**Values of Debye temperature, elastic constant C44 and Poisson's ratio across crystals that contain lithium**

The table below holds the Debye temperature, elastic constant C44 and Poisson's ratio of 6 crystals that contain lithium, obtained from rigid-ion Morse calculations performed in LAMMPS.

```
crystal,structure,elastic Debye temperature (K),C44 (GPa),Poisson's ratio
BaLi2O2,I4_1/amd,301.67,14,0.323
Li8SnO6,P6_3cm,418.41,26,0.403
LiAlO2,P4_12_12,442.47,53,0.418
CaLi2SiO4,P3_121,538.20,56,0.338
Li8GeO6,R-3,616.03,57,0.368
Li2ZrSiO5,P4/nmm,768.17,77,0.270
```

At the extremes of elastic constant C44 lie Li2ZrSiO5, with 77 GPa, and BaLi2O2, with 14 GPa. Sorting by Debye temperature gives exactly the same order as sorting by elastic constant C44.